### Formation energy and band gap of crystals of 6 elements

We calculated the formation energy and band gap of 6 crystals of 6 elements with PBE, using Quantum ESPRESSO 7.5. The results are shown in the table below. The mean atomic mass is not a result of the calculations. It follows directly from the chemical formula.

```
crystal           structure  formation energy (eV/atom)  mean atomic mass (u)  band gap (eV)
Y2Sc4Al3GaIn2N12         C2                       -1.05                    38            1.6
Ba3CaMg2B3O9F3           R3                       -2.98                    35            4.0
Ba3Mg2HgB3O9F3           R3                       -2.70                    43            2.7
Ba3Mg2CdB3O9F3           R3                       -2.79                    38            3.5
Y2Sc4AlGa3In2N12         C2                       -0.89                    41            1.8
Ba3Mg2ZnB3O9F3           R3                       -2.83                    36            4.0
```

A simple series shows a clear trend. In Ba3Mg2ZnB3O9F3 4.0 eV, Ba3Mg2CdB3O9F3 3.5 eV, Ba3Mg2HgB3O9F3 2.7 eV, one element is replaced by the next one down its group, and each replacement lowers the band gap. In this table, a larger band gap mostly comes with a lower formation energy. We should read this as a tendency, since not every pair of crystals follows it. One exception is given by Y2Sc4AlGa3In2N12 and Y2Sc4Al3GaIn2N12, with values of band gap of 1.8 eV and 1.6 eV and values of formation energy of -0.89 eV/atom and -1.05 eV/atom. Here the crystal with the larger band gap, Y2Sc4AlGa3In2N12, has the higher formation energy. Band gaps calculated with PBE are usually smaller than measured ones.